## Results for point defects in crystals that contain nitrogen: density of states near the Fermi level, change in volume per atom and distance to the site's neighbours

The table below lists the density of states near the Fermi level, change in volume per atom and distance to the site's neighbours of 11 point defects in crystals that contain nitrogen, which we calculate with WC in Quantum ESPRESSO.

| crystal | crystal structure | defect | DOS within 0.4 eV of the Fermi level (states/eV per atom) | change in volume (%) | mean distance to neighbours (Å) |
|---|---|---|---|---|---|
| Hf4CN3 | Cmmm | 25% Zr | 0.26 | 0.9 | 2.294 |
| ZrHf3N4 | Pmmm | 25% C | 0.28 | 2.0 | 2.266 |
| HfNb5N6 | P-6m2 | 16.7% C | 0.28 | 1.0 | 2.193 |
| ZrHf2TiN4 | P2/m | 25% O | 0.36 | 0.8 | 2.323 |
| Zr4HfN5 | I4/mmm | 25% Ti | 0.36 | -3.6 | 2.223 |
| TiN | rock salt | 12.5% Nb | 0.39 | 1.8 | 2.153 |
| WN | WC type | 12.5% B | 0.44 | 0.9 | 2.200 |
| WMoN2 | P3m1 | 12.5% S | 0.47 | 5.0 | 2.493 |
| NbN | NiAs type | 25% F | 0.54 | 8.2 | 2.531 |
| VN | NiAs type | 25% S | 0.61 | 11.9 | 2.332 |
| CrFeN2 | P3m1 | 25% S | 0.74 | 8.5 | 2.203 |

The density of states near the Fermi level ranges from 0.26 states/eV per atom for Hf4CN3 with 25% Zr to 0.74 states/eV per atom for CrFeN2 with 25% S. Where the density of states near the Fermi level is higher, the change in volume per atom is mostly larger too. WN with 12.5% B and ZrHf3N4 with 25% C go against this tendency: WN with 12.5% B has the higher density of states near the Fermi level (0.44 states/eV per atom against 0.28 states/eV per atom), yet its change in volume per atom is smaller (0.9 % against 2.0 %). Of the crystals in the table, 5 contain hafnium. Their mean density of states near the Fermi level is 0.31 states/eV per atom, that of the others 0.53 states/eV per atom.